Calculated lattice parameter c and product of resistivity and mean free path of crystals of space group Pmm2

Calculated values of lattice parameter c and product of resistivity and mean free path are tabulated for 8 crystals of space group Pmm2. The method is r2SCAN and the unnamed program.

| crystal | c (Å) | resistivity × mean free path (×10⁻¹⁶ Ω m²) |
|---|---|---|
| TiWSiC | 6.32 | 11.97 |
| WMoSiN | 6.16 | 15.41 |
| WMoSiGe | 5.51 | 19.61 |
| TaNbCN | 5.18 | 10.21 |
| NbWC2 | 5.17 | 8.88 |
| TaWC2 | 5.15 | 8.54 |
| VWC2 | 4.96 | 7.70 |
| Au3Pd | 4.90 | 10.48 |

The product of resistivity and mean free path and the lattice parameter c tend to rise together. The tendency does not hold for WMoSiGe and TiWSiC. Although WMoSiGe has the larger product of resistivity and mean free path of the two (19.61 ×10⁻¹⁶ Ω m², 11.97 ×10⁻¹⁶ Ω m²), its lattice parameter c of 5.51 Å is smaller than the 6.32 Å of TiWSiC.

Au3Pd and NbWC2 are a further exception. Au3Pd has the larger product of resistivity and mean free path (10.48 ×10⁻¹⁶ Ω m² against 8.88 ×10⁻¹⁶ Ω m²), yet its lattice parameter c of 4.90 Å is smaller than that of NbWC2, which is 5.17 Å. The mean product of resistivity and mean free path is 15.66 ×10⁻¹⁶ Ω m² over the 3 crystals that contain silicon and 9.16 ×10⁻¹⁶ Ω m² over the remainder.

Not every crystal here need be one that can be made, since some exist only on paper, and the calculations do not settle this.